Calculations with PBEsol, run in VASP 6.6.1, supplied the effective hole mass, effective electron mass, lattice parameter a and minimum direct gap of the 9 crystals of space group P31m that contain selenium collected in the table below.

| crystal | hole mass (mₑ) | electron mass (mₑ) | a (Å) | minimum direct gap (eV) |
|---|---|---|---|---|
| Mg3Zn2CdSe3S3 | 0.3 | 0.148 | 7.0331 | 1.73 |
| Hg3Pb3TeSe2S3 | 0.6 | 0.187 | 7.2880 | 0.57 |
| Zn3SeS2 | 0.4 | 0.148 | 6.6651 | 1.73 |
| ZnBe3Cd2Te3Se3 | 0.3 | 0.143 | 7.0379 | 1.31 |
| Cd3SeS2 | 0.3 | 0.093 | 7.2527 | 0.83 |
| Mg3Zn2CdSe6 | 0.3 | 0.124 | 7.1857 | 1.49 |
| Zn6Te5Se | 0.2 | 0.095 | 7.3302 | 1.08 |
| Mg3SeS2 | 0.7 | 0.234 | 7.0821 | 3.00 |
| Pb3SeS2 | 0.2 | 0.267 | 8.6690 | 1.13 |

The lattice parameter a spans a range from 6.6651 Å for Zn3SeS2 up to 8.6690 Å for Pb3SeS2. As a rule, crystals with a larger lattice parameter a here have a smaller minimum direct gap, though the pattern is not without exceptions.

The trend does not always hold. Pb3SeS2 has a larger lattice parameter a than Hg3Pb3TeSe2S3 (8.6690 Å against 7.2880 Å), yet its minimum direct gap is larger: 1.13 eV compared with 0.57 eV. Among the 5 entries that contain zinc, the mean lattice parameter a is 7.0504 Å, while for the others it is 7.5730 Å. ZnBe3Cd2Te3Se3 and Mg3SeS2 are almost identical in lattice parameter a, at 7.0379 Å and 7.0821 Å, yet their minimum direct gap differs clearly: 1.31 eV against 3.00 eV.